For 16 crystals of three elements, the table gives the formation energies as PBE calculations in Quantum ESPRESSO 7.5 yield them. Unlike the other columns, the mean atomic mass needs no calculation, since the formula fixes it.

```
crystal            mean atomic mass (u)  formation energy (eV/atom)
Bi2TeC (Cm)                       139.4                        0.76
Cd3Te2Se (Imm2)                   111.9                       -0.50
AlW4C3 (P6_3/mmc)                  99.8                        0.14
SrPt3O4 (Pm-3n)                    92.1                       -1.03
NiCu5Sn6 (R-3)                     90.7                       -0.06
In4Au3P7 (R3m)                     90.5                        0.01
Cd5Se2S3 (R3m)                     81.6                       -0.63
NiRuGe2 (Pmn2_1)                   76.3                       -0.29
TaVN2 (Pmm2)                       65.0                       -1.13
MgGeSe2 (P3m1)                     63.7                       -0.66
In3Cu5O4 (C2)                      60.5                       -0.45
Y2InN3 (C2/m)                      55.8                       -1.04
Ti2CoCu (P4/nmm)                   54.6                       -0.14
ZrTi2C3 (Immm)                     37.2                       -0.85
Sc3SN2 (Immm)                      32.5                       -1.81
Mg2ZnO3 (C2/c)                     27.0                       -2.22
```

Of all entries, Bi2TeC shows the highest formation energy (0.76 eV/atom), while Mg2ZnO3 shows the lowest (-2.22 eV/atom). Crystals with a higher mean atomic mass tend to have a higher formation energy as well.

SrPt3O4 and Ti2CoCu run against this trend: SrPt3O4 has the higher mean atomic mass (92.1 u against 54.6 u), yet its formation energy is lower, -1.03 eV/atom against -0.14 eV/atom. We also find the reverse behaviour for Cd3Te2Se and In4Au3P7: the mean atomic mass of Cd3Te2Se (111.9 u) is higher than that of In4Au3P7 (90.5 u), but the formation energy of Cd3Te2Se (-0.50 eV/atom) is lower than that of In4Au3P7 (0.01 eV/atom). The 3 crystals that contain nitrogen have a mean formation energy of -1.33 eV/atom, the others one of -0.46 eV/atom.